This table lists the maximum zone-centre phonon frequency without LO shift and band gap of 15 crystals of three elements. We calculate all values with AM05 in SIESTA 5.4.2.

\begin{tabular}{lrrr}
\hline
crystal & structure & max. phonon at Γ, no LO shift (cm⁻¹) & band gap (eV) \\
\hline
SrCu2S2 & I4/mmm & 308.80 & 0.96 \\
HfTaC2 & P4/mmm & 648.36 & 0.00 \\
PbClF & P4/nmm & 283.72 & 3.38 \\
Mg2PtSn & P6\_3/mmc & 314.26 & 0.00 \\
Cu3SbS4 & I-42m & 308.07 & 0.00 \\
CaCuSb & P6\_3/mmc & 233.08 & 0.00 \\
YGaP2 & P-4m2 & 332.96 & 0.15 \\
TiSiO4 & I-4m2 & 802.68 & 2.12 \\
ScNiSb & half-Heusler & 259.24 & 0.34 \\
YGaN2 & P-4m2 & 597.24 & 0.39 \\
LaFe2As2 & I4/mmm & 325.94 & 0.00 \\
LiZnN & half-Heusler & 527.25 & 0.69 \\
Cd3PbSe4 & Amm2 & 178.77 & 0.22 \\
AlRu2W & Heusler & 324.24 & 0.00 \\
Sn3Te2Se & P-3m1 & 144.27 & 0.00 \\
\hline
\end{tabular}

TiSiO4 has the highest maximum zone-centre phonon frequency without LO shift in the table, at 802.68 cm⁻¹, and Sn3Te2Se has the lowest, at 144.27 cm⁻¹. The maximum zone-centre phonon frequency without LO shift varies without any clear dependence on the band gap.